**Tabulated band gaps for crystals of space group P4mm that contain oxygen**

Collected below are the band gaps of 16 crystals of space group P4mm that contain oxygen, obtained from PBEsol calculations carried out with FLEUR MaX-R8.1. The structures used here are those obtained from a preceding relaxation with PBE. The column for mean atomic mass stands apart from the others, being derived from the formula rather than calculated.

| crystal | band gap (eV) | mean atomic mass (u) |
|---|---|---|
| BaYCuAgO5 | 0.000 | 53 |
| NaHf2BiO6 | 2.694 | 68 |
| BaSrTi2O6 | 1.784 | 42 |
| NaTi2BiO6 | 2.387 | 42 |
| NiBiO3 | 0.000 | 63 |
| NaBiO2 | 1.169 | 66 |
| SrYCuAgO5 | 0.000 | 48 |
| K2TaNbO6 | 1.540 | 45 |
| SrTi2PbO6 | 1.773 | 49 |
| PbTiO3 | 1.892 | 61 |
| InCuO2 | 0.000 | 53 |
| SrTiO3 | 1.804 | 37 |
| BaTiO3 | 1.771 | 47 |
| Ba2ZrTiO6 | 2.324 | 51 |
| RhBiSO2 | 0.000 | 75 |
| NiSbO3 | 0.000 | 46 |

Across these crystals, band gap and mean atomic mass appear to vary independently of one another. Taken together, the 3 crystals that contain copper reach a mean band gap of 0.000 eV. For the remaining crystals the mean is 1.472 eV. Some of the crystals considered here exist only on paper. The calculations say nothing about whether each can be made.